### Computed values of minimum direct gaps, crystals that contain indium

For 6 crystals that contain indium, we calculated the minimum direct gaps with M05-2X, using VASP. The results are collected in the following table. The atomic positions and cell shapes were relaxed with PBEsol first. The mean atomic mass in the table is not a calculated result. It follows directly from the formula.

| crystal | structure | mean atomic mass (u) | minimum direct gap (eV) |
|---|---|---|---|
| GaInHgTe4 | I-4 | 128 | 3.7 |
| GaInCdTe4 | I-4 | 115 | 4.1 |
| MgGaInTe4 | I-4 | 103 | 4.3 |
| KInTe2 | I4/mcm | 102 | 4.5 |
| RbInTe2 | I4/mcm | 114 | 4.7 |
| Cs2InAgCl6 | Fm-3m | 70 | 5.3 |

Of all crystals here, GaInHgTe4 comes out with the smallest minimum direct gap, 3.7 eV. At the other end is Cs2InAgCl6, with 5.3 eV. In most cases, the crystal with the larger minimum direct gap has the lower mean atomic mass. RbInTe2 and MgGaInTe4 go against this tendency. With a minimum direct gap of 4.7 eV, RbInTe2 is above MgGaInTe4 (4.3 eV), while the mean atomic mass of RbInTe2, 114 u, is higher than that of MgGaInTe4, 103 u.